A table of minimum direct gap and ionisation energy for films that contain phosphorus

Here we collect the minimum direct gap and ionisation energy of 7 films that contain phosphorus. Every value was calculated with PBE, using CP2K 2026.2. For the geometry, we relied on structures that had already been relaxed with r2SCAN.

```
crystal           crystal structure    film  minimum direct gap (eV)  ionisation energy (eV)
Al2BAsP2(100)                  Imm2   3.7 Å                     2.00                   5.726
In2AsP(11-20)                   R3m   6.3 Å                     0.91                   5.121
Sr3P4(010)                     Fdd2   8.6 Å                     1.05                   3.163
Ga4SbAsP2(11-20)                R3m  10.2 Å                     0.85                   4.765
Ag3PS4(100)                  Pmn2_1   3.8 Å                     1.63                   5.254
LuPO4(110)                 I4_1/amd   9.6 Å                     4.67                   7.478
AlP(10-10)                 wurtzite  13.4 Å                     2.09                   5.896
```

No crystal here goes above the minimum direct gap of LuPO4(110), which is 4.67 eV, or below that of Ga4SbAsP2(11-20), which is 0.85 eV. The ionisation energy and the minimum direct gap mostly go up together in this table: a higher ionisation energy usually comes with a larger minimum direct gap. Not every crystal fits, though. In2AsP(11-20) has a higher ionisation energy than Sr3P4(010) (5.121 eV against 3.163 eV), yet a smaller minimum direct gap (0.91 eV against 1.05 eV).